Below are 13 point defects in crystals that contain nitrogen. For each, the maximum gap near the Fermi level, defect formation energy and outward shift of the neighbours were calculated with PBE, using Quantum ESPRESSO.

\begin{tabular}{lrrrrr}
\hline
crystal & crystal structure & defect & max. gap near the Fermi level (eV) & defect formation energy (eV) & mean outward shift of neighbours (Å) \\
\hline
Al3InN4 & P3m1 & Al-on-In antisite, cell of 32 atoms & 1.873 & -3.64 & -0.19 \\
SiGe5N8 & F-43m & Si-on-Ge antisite (4-fold site), cell of 28 atoms & 1.714 & -1.85 & -0.08 \\
YSc2InN4 & C2/m & Sc-on-Y antisite, cell of 32 atoms & 0.986 & -0.38 & -0.08 \\
Li16Nb2N8O & R-3 & Li vacancy (next to 6 Li, 3 N and 1 O), cell of 26 atoms & 3.583 & 2.57 & -0.07 \\
YScIn2N4 & R-3m & Sc-on-Y antisite, cell of 32 atoms & 1.680 & -0.23 & -0.07 \\
YSc2In2N5 & R3m & Y-on-In antisite (site 1 of 2), cell of 30 atoms & 1.227 & -3.87 & 0.02 \\
TaNO & P2\_1/c & O vacancy, cell of 23 atoms & 1.333 & 5.31 & 0.02 \\
YSc6InN8 & Cmmm & N vacancy (next to 1 In and 5 Sc), cell of 31 atoms & 0.230 & 2.69 & 0.05 \\
Sc3In2N5 & C2/m & N vacancy (next to 1 In and 5 Sc), cell of 29 atoms & 0.788 & 2.96 & 0.06 \\
Ca2NF & R-3m & N vacancy, cell of 27 atoms & 0.605 & 3.47 & 0.12 \\
BN & wurtzite & B vacancy, +1.5\% biaxial strain in the (0001) plane, cell of 47 atoms & 4.497 & 7.55 & 0.16 \\
B2PN & R3m & P-on-B antisite (next to 3 N and 1 P), cell of 28 atoms & 0.364 & 2.33 & 0.27 \\
ScAl5N6 & R3 & Al vacancy (site 2 of 3), cell of 23 atoms & 2.890 & 8.69 & 0.30 \\
\hline
\end{tabular}

The outward shift of the neighbours spans a range from -0.19 Å for the Al-on-In antisite in Al3InN4 to 0.30 Å for the Al vacancy in ScAl5N6. The defect formation energy and the outward shift of the neighbours tend to rise together. Where the defect formation energy is higher, the outward shift of the neighbours is mostly larger too.

Compare the O vacancy in TaNO and the P-on-B antisite in B2PN. The defect formation energy of the O vacancy in TaNO is higher, at 5.31 eV against 2.33 eV. Yet its outward shift of the neighbours is smaller: 0.02 Å against 0.27 Å. The Sc-on-Y antisite in YSc2InN4 and the Y-on-In antisite in YSc2In2N5 also run against the tendency. With -0.38 eV, the defect formation energy of the Sc-on-Y antisite in YSc2InN4 is higher than the -3.87 eV of the Y-on-In antisite in YSc2In2N5. The outward shift of the neighbours of the Sc-on-Y antisite in YSc2InN4, at -0.08 Å, is smaller than that of the Y-on-In antisite in YSc2In2N5, at 0.02 Å. Here the defects carry no charge. Their energies are referenced to the pure elements, with which atoms are exchanged.